This data set holds 9 films that contain magnesium with their surface energy and mean nearest-neighbour distance, all calculated with PET-MAD-S 1.6 using UPET 0.3.1.

```
crystal,crystal structure,film,surface energy (J/m²),mean nearest-neighbour distance (Å)
MgZnSe2(11-20),P3m1,4.1 Å,0.4,2.41
Mg3TeSeS(100),Imm2,6.4 Å,0.5,2.51
SrMg2(10-10),P6_3/mmc,16.8 Å,0.6,3.34
MgF2(101),rutile,5.2 Å,0.9,1.92
LiMgPdSn(110),F-43m,4.5 Å,0.9,2.68
MgAl2(100),Cmcm,6.2 Å,1.0,2.84
Mg4ZnS5(100),C2/m,15.9 Å,1.3,2.45
Mg2PdPt(010),C2/m,4.5 Å,1.4,2.63
Mg2SiSnN4(100),I-4,11.8 Å,3.1,1.86
```

At the two ends of the range of mean nearest-neighbour distance stood SrMg2(10-10) with 3.34 Å and Mg2SiSnN4(100) with 1.86 Å. The table showed no evident trend linking the mean nearest-neighbour distance to the surface energy.